For 8 crystals of three elements, the effective electron mass, effective hole mass and minimum direct gap were calculated with SIESTA 5.4.2 at the optB88-vdW level and are given in the table. The calculations used crystal structures relaxed with r2SCAN. The mean atomic mass is not a result of the calculations. It follows directly from the chemical formula.

```
crystal,structure,electron mass (mₑ),mean atomic mass (u),hole mass (mₑ),minimum direct gap (eV)
Lu4Ti3O12,R-3,1.37,54.5,0.939,2.723
Al2Si2O7,Fd-3m,0.38,20.2,1.408,4.512
HfGe3O8,P-42m,0.30,43.7,1.681,1.872
Ba3In2O6,I4/mmm,0.30,67.1,1.003,1.427
GaB4As5,Cm,0.30,48.8,0.247,1.071
HfSnO3,cubic perovskite,0.26,69.0,0.403,1.866
Ba2AuN,R3m,0.24,121.4,1.128,0.981
GaAlAs2,R3m,0.07,61.6,0.156,1.003
```

- The effective electron mass is largest for Lu4Ti3O12 (1.37 mₑ) and smallest for GaAlAs2 (0.07 mₑ).
- For most crystals in the table, a larger minimum direct gap corresponds to a larger effective electron mass.
- The trend is broken by HfSnO3 and GaB4As5. With 1.866 eV, HfSnO3 has a larger minimum direct gap than GaB4As5 with 1.071 eV, but the effective electron mass of HfSnO3 (0.26 mₑ) is smaller than that of GaB4As5 (0.30 mₑ).